Table of density and mean nearest-neighbour distance for crystals that contain germanium

The table lists the density and mean nearest-neighbour distance of 11 crystals that contain germanium, as calculated with SevenNet-l3i5 in SevenNet. The mean atomic mass is not a calculated result but follows from the formula.

```
crystal,mean atomic mass (u),density (g/cm³),mean nearest-neighbour distance (Å)
AuHg2PtGe2 (R-3m),156,11.38,2.72
Pd6Si5Ge (P4mm),71,7.86,2.49
HfSi2GeO8 (C222),36,5.66,1.83
SiGe3O8 (Immm),31,5.59,1.84
GeC (Pnnm),42,5.45,1.78
SiGeO4 (P-42_1m),27,5.18,1.80
ZnGeAs2 (P-4m2),72,5.06,2.48
Si3Ge11Sn2 (Pm),70,4.75,2.48
Si3Ge5 (P-43m),56,4.16,2.43
ScGeSbS4 (I-4m2),53,3.94,2.62
Mg4SiGeO8 (P3m1),23,3.49,1.82
```

Crystals with a higher mean atomic mass tend to have a larger mean nearest-neighbour distance as well. ZnGeAs2 does not follow this tendency. Compared with ScGeSbS4, it has the higher mean atomic mass (72 u against 53 u), but the smaller mean nearest-neighbour distance (2.48 Å against 2.62 Å). Among the crystals listed, the mean nearest-neighbour distance is largest for AuHg2PtGe2 at 2.72 Å and smallest for GeC at 1.78 Å.

The calculations do not indicate whether each crystal can be made, and some of those listed exist only on paper.